Below are 6 vanadium-doped crystals that contain nitrogen with their gap between filled and empty levels and maximum atomic spin moment, each calculated with HSE06 using VASP. Before these calculations, all structures had been relaxed with r2SCAN.

```
crystal   crystal structure                     defect  gap between filled and empty levels (eV)  max. spin moment of an atom (μB)
MgSiN2               Pna2_1  V-doped, cell of 32 atoms                                       2.8                              0.97
GaN                wurtzite  V-doped, cell of 48 atoms                                       2.3                              1.85
BaSi6N8O               Imm2  V-doped, cell of 32 atoms                                       2.8                              0.96
ZnGeN2               Pna2_1  V-doped, cell of 32 atoms                                       2.5                              0.98
Si2N2O               Cmc2_1  V-doped, cell of 40 atoms                                       3.0                              0.97
Mg3WN4               Pmn2_1  V-doped, cell of 32 atoms                                       0.8                              0.26
```

The gap between filled and empty levels and the maximum atomic spin moment do not show any clear connection across these crystals. In this table, V-doped GaN has the largest maximum atomic spin moment, at 1.85 μB, and V-doped Mg3WN4 the smallest, at 0.26 μB.